Here are the calculated mean nearest-neighbour distance and density of 17 crystals of three elements. Method: SevenNet-0+D3(BJ), run in SevenNet 0.13.0. Mean atomic masses come from the formulas, not from the calculations.

| crystal | structure | mean nearest-neighbour distance (Å) | density (g/cm³) | mean atomic mass (u) |
|---|---|---|---|---|
| Sr2I2O | Cmmm | 2.885 | 4.9 | 89 |
| Sb2TeSe2 | R-3m | 2.868 | 6.3 | 106 |
| MgHg3Te4 | Pm | 2.807 | 6.8 | 142 |
| MgSnO2 | Cm | 2.047 | 4.3 | 44 |
| Al4Se3S | P3m1 | 2.410 | 3.3 | 47 |
| Si2SnO6 | C222 | 1.655 | 3.1 | 30 |
| ZrGeO4 | Pmn2_1 | 1.956 | 5.6 | 38 |
| Mg2Sn3O5 | R3m | 2.090 | 5.2 | 48 |
| TaAgO3 | Fd-3m | 2.114 | 7.9 | 67 |
| Sn3PbO4 | Amm2 | 2.222 | 7.2 | 78 |
| TaSbBr8 | P2/m | 2.567 | 5.0 | 94 |
| LiSbO2 | P3m1 | 2.087 | 4.6 | 40 |
| Bi2Te2S | R-3m | 3.011 | 7.7 | 141 |
| Al2SbAs | P3m1 | 2.496 | 4.0 | 63 |
| B2SbAs | Pmm2 | 2.144 | 5.8 | 55 |
| HgCdSe2 | P3m1 | 2.662 | 6.7 | 118 |
| CaCO3 | R-3c | 1.511 | 2.7 | 20 |

Of all crystals here, Bi2Te2S has the largest mean nearest-neighbour distance (3.011 Å) and CaCO3 the smallest mean nearest-neighbour distance (1.511 Å). Crystals with a higher mean atomic mass mostly have a larger mean nearest-neighbour distance as well. Compare TaAgO3 and Al4Se3S. TaAgO3 has a higher mean atomic mass (67 u, against 47 u for Al4Se3S), but a smaller mean nearest-neighbour distance (2.114 Å, against 2.410 Å).